Listed here are 10 crystals with the zinc-blende structure together with their band gaps. The values come from G0W0@PBE calculations run in VASP. Before these calculations, all structures were relaxed with PBEsol. Unlike the other columns, the mean atomic mass is taken from the formula, not calculated.

| crystal | band gap (eV) | mean atomic mass (u) |
|---|---|---|
| GeC | 2.27 | 42.32 |
| CaTe | 4.44 | 83.84 |
| ZnTe | 2.28 | 96.49 |
| TiC | 0.75 | 29.94 |
| AgBr | 2.23 | 93.89 |
| NaBr | 7.08 | 51.45 |
| MgSe | 4.16 | 51.64 |
| AlN | 4.78 | 20.49 |
| ZrC | 0.48 | 51.62 |
| MgTe | 3.71 | 75.95 |

The band gap is largest for NaBr and smallest for ZrC, with values of 7.08 eV and 0.48 eV. The mean atomic mass does not follow the band gap in any clear way across this set. Of the crystals listed, 3 contain carbon. Their mean band gap is 1.17 eV, compared with 4.10 eV for the others. For GeC and ZnTe, the band gap is almost the same (2.27 eV against 2.28 eV), whereas the mean atomic mass differs clearly (42.32 u against 96.49 u).